Tabulated density and orbital moment of the most magnetic element for crystals that contain silicon

Each of the 15 crystals that contain silicon in the table has been treated with PBEsol in VASP, and the density and orbital moment of the most magnetic element given there are the results of these calculations.

| crystal | structure | density (g/cm³) | orbital moment of the most magnetic element (μB) |
|---|---|---|---|
| MnNiSi | P6_3/mmc | 7.1 | 0.011 |
| Mn3Si | P6_3/mmc | 7.3 | 0.014 |
| Fe6SiSn | R-3m | 8.5 | 0.035 |
| FeSi | P6/mmm | 5.5 | 0.039 |
| Fe6Si | R-3m | 8.0 | 0.039 |
| Fe6SiPb | R-3m | 9.8 | 0.041 |
| InFe6Si | R-3m | 8.4 | 0.045 |
| Fe6Si2B | P-62m | 7.1 | 0.046 |
| Fe6SiGeB | P-6 | 7.7 | 0.048 |
| ZnFe2Co4Si | P4/mmm | 8.4 | 0.049 |
| Fe6SiGe2 | P-62m | 8.0 | 0.050 |
| ZnFe2Co4Si | P4/nmm | 8.4 | 0.052 |
| Fe6SiGeSn | P-6 | 8.1 | 0.056 |
| Fe6SiSn2 | P-62m | 8.3 | 0.063 |
| FeCo2Si | Heusler | 7.9 | 0.067 |

No clear relation between orbital moment of the most magnetic element and density emerges from this table. At the upper end of the orbital moment of the most magnetic element values stands FeCo2Si with 0.067 μB. The lower end is held by MnNiSi, with 0.011 μB. A mean orbital moment of the most magnetic element of 0.056 μB holds for the 3 crystals that contain cobalt, and one of 0.041 μB for all other entries.